### Defect formation energy and gap between filled and empty levels for a set of point defects in crystals that contain vanadium

For 13 point defects in crystals that contain vanadium, the defect formation energy and gap between filled and empty levels were calculated with GPAW at the PBE level and are given in the table.

| crystal | crystal structure | defect | defect formation energy (eV) | gap between filled and empty levels (eV) |
|---|---|---|---|---|
| ZrV2H2O6 | – | H vacancy, sheet, cell of 32 atoms | 0.4 | 1.027 |
| Na3VH6O7 | R3 | O vacancy (4-fold site), cell of 33 atoms | 5.2 | 0.909 |
| Mg2VBiO6 | Pnma | V vacancy, cell of 39 atoms | 11.9 | 0.536 |
| Cs3ScV2O8 | P-3m1 | O vacancy (4-fold site), cell of 27 atoms | 5.1 | 0.324 |
| NbVO5 | Cm | O vacancy (next to 2 Nb and 1 V), cell of 27 atoms | 2.8 | 0.203 |
| Hf2VAlO8 | I-4 | O vacancy (next to 1 Al), cell of 23 atoms | 3.9 | 0.142 |
| VGaC2 | R3m | C vacancy (next to 1 Ga and 3 V), cell of 27 atoms | 1.4 | 0.023 |
| VTlC2 | R3m | Tl interstitial, cell of 29 atoms | 1.7 | 0.000 |
| Cs2SrV4O12 | P4/mmm | Cs vacancy, cell of 37 atoms | 5.0 | 0.000 |
| VSbC2 | R3m | C vacancy (4-fold site), cell of 27 atoms | -0.5 | 0.000 |
| V2Mn2O7 | C2/m | O vacancy (2-fold site), cell of 32 atoms | 3.9 | 0.000 |
| V6PtSi | Pm-3 | Pt vacancy, cell of 31 atoms | 4.4 | 0.000 |
| VCoSi | half-Heusler | V-on-Co antisite, cell of 24 atoms | 4.1 | 0.000 |

Comparing the gap between filled and empty levels with the defect formation energy for these crystals gives no clear relation. The energies listed are for neutral defects, where atoms are exchanged with the pure elements.